## Calculated density of states near the Fermi level, mean nearest-neighbour distance, maximum atomic spin moment and degree of spin polarisation near the Fermi level of crystals of space group I-4m2

The density of states near the Fermi level, mean nearest-neighbour distance, maximum atomic spin moment and degree of spin polarisation near the Fermi level of 9 crystals of space group I-4m2 are given in the table below. None of these values is measured: each was calculated with PBEsol in VASP.

```
crystal    DOS within 0.2 eV of the Fermi level (states/eV per atom)  mean nearest-neighbour distance (Å)  max. spin moment of an atom (μB)  degree of spin polarisation (%)
SmIn2FeNi                                                      2.457                                 2.70                               5.4                               65
NdFeCoGe2                                                      1.510                                 2.47                               3.0                               63
Cu2PtRh                                                        1.288                                 2.64                               0.2                                6
ZrVNiSi2                                                       1.020                                 2.45                               0.3                               10
MnFePt2                                                        0.756                                 2.63                               3.3                               56
ZrVIrSi2                                                       0.659                                 2.47                               1.6                               40
LaCoPtSi2                                                      0.568                                 2.54                               0.8                               16
FeCoB2                                                         0.563                                 1.94                               1.5                               43
Na2MnNiO4                                                      0.272                                 1.93                               3.3                               25
```

The mean nearest-neighbour distance is largest for SmIn2FeNi, at 2.70 Å, and smallest for Na2MnNiO4, at 1.93 Å. In most cases a larger mean nearest-neighbour distance goes with a higher density of states near the Fermi level. LaCoPtSi2 and ZrVNiSi2 are a case where the tendency fails, since LaCoPtSi2 has the larger mean nearest-neighbour distance (2.54 Å compared with 2.45 Å) but a density of states near the Fermi level that is lower (0.568 states/eV per atom compared with 1.020 states/eV per atom). Likewise, MnFePt2 has a larger mean nearest-neighbour distance than NdFeCoGe2 (2.63 Å and 2.47 Å respectively), but the density of states near the Fermi level of MnFePt2 is lower, with 0.756 states/eV per atom against 1.510 states/eV per atom.